## Calculated mean nearest-neighbour distance, electron affinity, ionisation energy and surface energy of films that contain phosphorus

Each row of the table is one of 10 films that contain phosphorus. The columns give the mean nearest-neighbour distance, electron affinity, ionisation energy and surface energy. All entries were obtained with r2SCAN in VASP.

| crystal | crystal structure | film | mean nearest-neighbour distance (Å) | electron affinity (eV) | ionisation energy (eV) | surface energy (J/m²) |
|---|---|---|---|---|---|---|
| InP(11-20) | wurtzite | 6.2 Å | 2.525 | 4.1 | 5.70 | 0.696 |
| BaCd2P2(10-11) | P-3m1 | 6.9 Å | 2.725 | 2.2 | 3.69 | 0.416 |
| Al2PN(100) | P-4m2 | 5.3 Å | 2.016 | 4.2 | 4.76 | 1.335 |
| B3P2N(100) | Imm2 | 7.5 Å | 1.666 | 4.6 | 5.82 | 1.206 |
| In2SbP(11-20) | P3m1 | 4.4 Å | 2.567 | 3.6 | 5.46 | 0.369 |
| AlInSbP(11-20) | P3m1 | 4.2 Å | 2.428 | 3.6 | 5.62 | 0.495 |
| Al2SbP(11-20) | R3m | 16.6 Å | 2.433 | 4.2 | 4.96 | 0.616 |
| Al2BAsP2(100) | I-4m2 | 9.1 Å | 2.190 | 5.0 | 5.14 | 0.861 |
| GaAlP2(11-20) | P3m1 | 5.8 Å | 2.324 | 4.5 | 5.97 | 0.946 |
| AlGa3As3P(010) | Cm | 9.9 Å | 2.390 | 4.2 | 5.37 | 0.793 |

In most pairs of crystals, the one with the higher surface energy has the smaller mean nearest-neighbour distance. InP(11-20) does not fit this pattern when set beside AlInSbP(11-20). Its surface energy is higher, 0.696 J/m² against 0.495 J/m². Its mean nearest-neighbour distance is larger, 2.525 Å against 2.428 Å. Sorted by mean nearest-neighbour distance, the table starts with B3P2N(100) at 1.666 Å. It ends with BaCd2P2(10-11) at 2.725 Å.